The table below lists maximum gap near the Fermi level and outward shift of the neighbours for 15 point defects in crystals that contain silicon, all calculated with PBEsol in GPAW 26.7.0.

<table>
<tr><th>crystal</th><th>crystal structure</th><th>defect</th><th>max. gap near the Fermi level (eV)</th><th>mean outward shift of neighbours (Å)</th></tr>
<tr><td>SiO2</td><td>P1</td><td>O vacancy (site 4 of 8), cell of 23 atoms</td><td>4.79</td><td>-0.22</td></tr>
<tr><td>SiGeO4</td><td>P-42_1m</td><td>Ge-on-Si antisite, cell of 24 atoms</td><td>2.76</td><td>0.07</td></tr>
<tr><td>SnSiO4</td><td>Cmmm</td><td>Sn-on-Si antisite, cell of 24 atoms</td><td>2.32</td><td>0.17</td></tr>
<tr><td>SiC</td><td>wurtzite</td><td>C-on-Si antisite, −0.75% biaxial strain in the (0001) plane, cell of 36 atoms</td><td>2.01</td><td>-0.22</td></tr>
<tr><td>Zr2SiGeO8</td><td>I-4</td><td>Ge-on-Zr antisite (site 2 of 2), cell of 24 atoms</td><td>1.72</td><td>-0.05</td></tr>
<tr><td>HfSiC2</td><td>R3m</td><td>Si-on-Hf antisite, cell of 28 atoms</td><td>1.22</td><td>-0.18</td></tr>
<tr><td>SiGe5N8</td><td>R-3m</td><td>N vacancy (next to 3 Ge and 1 Si), cell of 27 atoms</td><td>0.99</td><td>-0.01</td></tr>
<tr><td>MgSiAs2O8</td><td>Amm2</td><td>As vacancy (site 1 of 2), cell of 23 atoms</td><td>0.97</td><td>-0.14</td></tr>
<tr><td>Si3Ge3N8</td><td>P-6</td><td>N vacancy (next to 1 Ge and 2 Si), cell of 27 atoms</td><td>0.61</td><td>-0.12</td></tr>
<tr><td>Si5Ge</td><td>C2/m</td><td>Ge vacancy, cell of 23 atoms</td><td>0.40</td><td>0.15</td></tr>
<tr><td>SiGe</td><td>C2/m</td><td>Ge-on-Si antisite (site 3 of 3), cell of 36 atoms</td><td>0.40</td><td>0.04</td></tr>
<tr><td>Si3Ge</td><td>Cmcm</td><td>Si-on-Ge antisite, cell of 32 atoms</td><td>0.39</td><td>-0.04</td></tr>
<tr><td>Si7Ge</td><td>Cm</td><td>Si-on-Ge antisite, cell of 32 atoms</td><td>0.27</td><td>-0.03</td></tr>
<tr><td>Si7Ge5</td><td>P3m1</td><td>Ge-on-Si antisite (site 2 of 7), cell of 36 atoms</td><td>0.26</td><td>0.04</td></tr>
<tr><td>Si8Ge7C</td><td>C2</td><td>Si-on-Ge antisite (site 2 of 4), cell of 32 atoms</td><td>0.23</td><td>-0.04</td></tr>
</table>

Comparing maximum gap near the Fermi level with outward shift of the neighbours across the table, I don't see a clear pattern. Mean outward shift of the neighbours: -0.15 Å for the 3 crystals that contain carbon, -0.01 Å for all the others.